Minimum direct gap, ionisation energy and electron affinity for a set of films that contain oxygen

For this report I calculated the minimum direct gap, ionisation energy and electron affinity of 7 films that contain oxygen, using vdW-DF-cx in VASP, and the results are gathered in the table below. Before these calculations, the structures were relaxed using a different method, PBE.

```
crystal,crystal structure,film,minimum direct gap (eV),ionisation energy (eV),electron affinity (eV)
ZrO2(100),P4_2/nmc,9.1 Å,3.0,5.19,2.328
HfTiO4(010),Pc,5.0 Å,3.3,7.80,4.487
HfSnO4(101),I4_1/amd,9.7 Å,1.9,6.48,4.583
SiO2(001),P4_12_12,10.6 Å,3.6,8.20,4.589
Cu2O(111),Pn-3m,5.0 Å,0.8,5.39,4.641
ZnO(10-10),wurtzite,11.4 Å,0.9,5.96,5.062
In2O3(010),Pbcn,11.2 Å,0.2,6.50,6.249
```

Looking at the minimum direct gap, the two ends of the range are SiO2(001) at 3.6 eV and In2O3(010) at 0.2 eV. There is a general tendency for the minimum direct gap to be smaller where the electron affinity is larger. SiO2(001) and ZrO2(100) are a case where the tendency fails, since SiO2(001) has the larger electron affinity (4.589 eV compared with 2.328 eV) but a minimum direct gap that is larger (3.6 eV compared with 3.0 eV). With nearly equal electron affinity, 4.583 eV for HfSnO4(101) and 4.589 eV for SiO2(001), the two crystals still have a clearly different minimum direct gap, 1.9 eV and 3.6 eV.